**Calculated outward shift of the neighbours and maximum gap near the Fermi level of point defects in crystals that contain nitrogen**

For 8 point defects in crystals that contain nitrogen, outward shift of the neighbours and maximum gap near the Fermi level were computed. The method was PBEsol, and the program was Quantum ESPRESSO. The table shows the results.

| crystal | crystal structure | defect | mean outward shift of neighbours (Å) | max. gap near the Fermi level (eV) |
|---|---|---|---|---|
| YSc2N3 | Pmmm | N vacancy (site 1 of 4), cell of 23 atoms | 0.1 | 0.277 |
| YSc4N5 | R-3m | N vacancy (site 2 of 3), cell of 29 atoms | 0.1 | 0.441 |
| Y2InN3 | P-3m1 | Y-on-In antisite, cell of 24 atoms | 0.0 | 0.917 |
| Cu3N | ReO3 type | N vacancy, cell of 31 atoms | -0.1 | 0.256 |
| Ge2SiN4 | I-42d | N vacancy, cell of 27 atoms | -0.1 | 1.010 |
| Sc3AlIn3N7 | Cm | N vacancy (next to 2 Al, 3 In and 1 Sc), cell of 27 atoms | 0.0 | 0.671 |
| Y3Sc2GaN6 | P3m1 | Ga-on-Sc antisite (site 1 of 2), cell of 36 atoms | 0.0 | 0.387 |
| SrZrN2 | R-3m | Sr vacancy, cell of 51 atoms | 0.1 | 0.576 |

The maximum gap near the Fermi level is largest for the N vacancy in Ge2SiN4 (1.010 eV) and smallest for the N vacancy in Cu3N (0.256 eV). The outward shift of the neighbours and the maximum gap near the Fermi level show no clear relation in this table. For the 4 crystals that contain scandium, the maximum gap near the Fermi level averages 0.444 eV. For the remaining crystals it averages 0.690 eV.